## Crystals that contain antimony: minimum direct gap, volume per atom and effective electron mass

We begin with a table of 12 crystals that contain antimony and their minimum direct gap, volume per atom and effective electron mass. The values come from calculations with LDA, carried out in VASP 6.6.1.

| crystal | minimum direct gap (eV) | volume per atom (Å³) | electron mass (mₑ) |
|---|---|---|---|
| TaSbO5 (Pm) | 2.22 | 13.53 | 0.491 |
| Li2NbSbO6 (R-3) | 3.44 | 10.23 | 0.764 |
| Al3Sb2As (Imm2) | 1.04 | 26.53 | 0.352 |
| KMgSb (P4/nmm) | 1.28 | 29.91 | 0.274 |
| Na3Sb (Fm-3m) | 0.59 | 24.49 | 0.060 |
| Li3Sb (P6_3/mmc) | 1.88 | 18.60 | 0.270 |
| Al6Sb5As (P3m1) | 0.40 | 27.72 | 0.119 |
| BSb (zinc blende) | 2.84 | 17.62 | 0.313 |
| SbSI (Pnma) | 1.55 | 27.64 | 0.309 |
| B6Sb5As (P3m1) | 0.85 | 16.93 | 0.313 |
| ScSb3Te5Se (Pm) | 0.41 | 29.40 | 0.227 |
| K3Sb (Fm-3m) | 0.98 | 34.48 | 0.126 |

Of all the crystals listed, Li2NbSbO6 has the largest minimum direct gap, at 3.44 eV. The smallest minimum direct gap belongs to Al6Sb5As, at 0.40 eV. Crystals with a larger minimum direct gap tend to have a larger effective electron mass as well.

An exception is Li3Sb. Its minimum direct gap (1.88 eV) is larger than that of B6Sb5As (0.85 eV), while its effective electron mass (0.270 mₑ) is smaller than that of B6Sb5As (0.313 mₑ). The mean minimum direct gap is 0.76 eV for the 3 crystals that contain arsenic, and 1.69 eV for those that do not.

Measured volumes are usually slightly larger than those from LDA, and measured densities correspondingly slightly lower.